# Calculated work function, mean nearest-neighbour distance and density of states near the Fermi level for films with (100) faces

The table below lists the work function, mean nearest-neighbour distance and density of states near the Fermi level of 14 films with (100) faces, calculated with PBE in the unnamed plane-wave code.

| crystal | crystal structure | film | work function (eV) | mean nearest-neighbour distance (Å) | DOS within 0.2 eV of the Fermi level (states/eV per atom) |
|---|---|---|---|---|---|
| Al5Cu5Ag3Ir2(100) | – | 8 Å, Ir at the surface | 4.450 | 2.548 | 0.42 |
| HfSi(100) | Pnma | 6.9 Å | 2.896 | 2.545 | 0.49 |
| ZnNiSn8(100) | C222 | 12.9 Å | 4.112 | 2.679 | 0.51 |
| ZrHf3Si4(100) | – | 14 Å, Zr at the surface | 2.619 | 2.573 | 0.53 |
| ZrAl3(100) | I4/mmm | 8.0 Å | 4.237 | 2.834 | 0.53 |
| LaAl3Ag(100) | I4mm | 6.6 Å | 3.692 | 2.736 | 0.56 |
| VTeO(100) | Cmmm | 12.8 Å | 4.971 | 2.124 | 0.59 |
| NiRuSiSn(100) | Pmn2_1 | 3.7 Å | 4.591 | 2.374 | 0.60 |
| Nb2CN(100) | Imm2 | 9.0 Å | 3.933 | 2.152 | 0.63 |
| Ru2SbP(100) | Pmn2_1 | 9.4 Å | 4.686 | 2.403 | 0.76 |
| IrO2(100) | rutile | 9.1 Å | 6.263 | 1.963 | 0.78 |
| Ti2NiIrGe2(100) | Pmn2_1 | 3.9 Å | 4.447 | 2.452 | 0.92 |
| NbMo5(100) | P2/m | 5.5 Å | 3.911 | 2.532 | 1.21 |
| NiRu5(100) | Pmn2_1 | 4.1 Å | 4.407 | 2.458 | 1.62 |

IrO2(100) came out with the largest work function, 6.263 eV. At the other end, ZrHf3Si4(100) gave 2.619 eV. As a rule, where the mean nearest-neighbour distance was larger, the work function was smaller. Al5Cu5Ag3Ir2(100) and Nb2CN(100) went against this trend. Al5Cu5Ag3Ir2(100) had the larger mean nearest-neighbour distance of the two (2.548 Å against 2.152 Å), yet its work function was larger: 4.450 eV against 3.933 eV. Another departure from the tendency was recorded for ZrAl3(100) against HfSi(100). Although ZrAl3(100) had the larger mean nearest-neighbour distance of the two (2.834 Å versus 2.545 Å), its work function was larger than that of HfSi(100) (4.237 eV versus 2.896 eV).